**Crystals that contain iridium: maximum atomic spin moments**

The table covers 15 crystals that contain iridium. Its columns give the maximum atomic spin moments, as calculated with PBEsol in FLEUR. The crystal structures had been relaxed with PBE before these calculations. The mean atomic mass is not a calculated result. It follows from the chemical formula.

| crystal | structure | max. spin moment of an atom (μB) | mean atomic mass (u) |
|---|---|---|---|
| NiCu3Pt2Ir3 | P31m | 0.272 | 135 |
| CoIr | P4/mmm | 0.965 | 126 |
| CoIr | C2/m | 1.505 | 126 |
| AlCoIr2 | P-3m1 | 1.778 | 118 |
| CoIrRu | Imm2 | 0.926 | 117 |
| Ni2CuIr | P4/mmm | 0.437 | 93 |
| Ni2CuIr | Pmmm | 0.000 | 93 |
| Co3Ir | Pmm2 | 1.806 | 92 |
| Co3Ir | P-6m2 | 1.765 | 92 |
| Co2NiIr | R-3m | 1.806 | 92 |
| Ni2Cu3Ir | P3m1 | 0.580 | 83 |
| Co6AgIr | P-6m2 | 1.766 | 82 |
| Mn3IrN | Pm-3m | 2.608 | 74 |
| Al3CoNiIr | P3m1 | 0.351 | 65 |
| IrRu2MoO8 | Pmmm | 0.613 | 52 |

Of the crystals in the table, Mn3IrN has the largest maximum atomic spin moment, at 2.608 μB. Ni2CuIr (Pmmm) has the smallest, at 0.000 μB. Knowing the maximum atomic spin moment of a crystal in this table says little about its mean atomic mass.